**A comparison of density, band gap and mean nearest-neighbour distance across crystals of space group P-3m1 that contain oxygen**

Calculations with AM05 in VASP 6.6.1 provide the density, band gap and mean nearest-neighbour distance of 9 crystals of space group P-3m1 that contain oxygen, which are set out in the table below. Whereas the other quantities were calculated, the mean atomic mass is obtained directly from the formula of each crystal.

```
crystal,mean atomic mass (u),density (g/cm³),band gap (eV),mean nearest-neighbour distance (Å)
SrCa3Nb2O9,35.84,3.9,3.01,2.092
Ba3SrNb2O9,55.29,5.8,2.96,2.170
Ba2SrCaNb2O9,48.81,5.2,2.89,2.155
ScAlCu2O4,32.88,4.8,1.92,1.879
Hf2TiO6,55.65,9.2,1.84,2.103
AlGaCu2O4,35.97,5.7,1.41,1.876
ScGaCu2O4,38.22,5.4,1.08,1.885
AlInCu2O4,41.61,5.9,0.72,1.895
CoNi5O6,37.37,7.1,0.00,2.057
```

There is a general tendency for the mean atomic mass to increase along with the mean nearest-neighbour distance: a larger mean nearest-neighbour distance usually goes together with a higher mean atomic mass. SrCa3Nb2O9 runs against this tendency: its mean nearest-neighbour distance of 2.092 Å is larger than that of ScGaCu2O4 (1.885 Å), yet its mean atomic mass, 35.84 u, is lower than the 38.22 u found for ScGaCu2O4. Within this set, Ba3SrNb2O9 has the largest mean nearest-neighbour distance, at 2.170 Å, whereas AlGaCu2O4 has the smallest mean nearest-neighbour distance, at 1.876 Å. A close match in mean nearest-neighbour distance does not guarantee a similar mean atomic mass: SrCa3Nb2O9 and Hf2TiO6, with 2.092 Å and 2.103 Å, have a mean atomic mass of 35.84 u and 55.65 u respectively.